**Crystals of space group R3: formation energy and band gap**

The following table brings together 9 crystals of space group R3, with formation energy and band gap for each, as calculated with r2SCAN in the program VASP.

```
crystal	formation energy (eV/atom)	band gap (eV)
LuSc2AlO6	-3.695	5.0
TaNbH2O6	-2.141	2.8
Zr3Ge3N8	-0.816	2.6
Pd4Bi4Te3Se	-0.358	0.0
Pt4BiSb7	-0.500	0.0
Ru4SiSn3	-0.118	0.0
Zr3Hf3AlSn	-0.257	0.0
Al3Pd4Si	-0.829	0.0
NbV3W2C3	-0.440	0.0
```

In most cases, the crystals with the larger band gap turn out to be the ones with the lower formation energy. The comparison between Zr3Ge3N8 and Al3Pd4Si breaks the pattern. The band gap is 2.6 eV for Zr3Ge3N8 and 0.0 eV for Al3Pd4Si, but the formation energy of Zr3Ge3N8, -0.816 eV/atom, is higher than the -0.829 eV/atom found for Al3Pd4Si. At one end of the range stands Ru4SiSn3, whose formation energy of -0.118 eV/atom is the highest here. At the other end is LuSc2AlO6, with -3.695 eV/atom.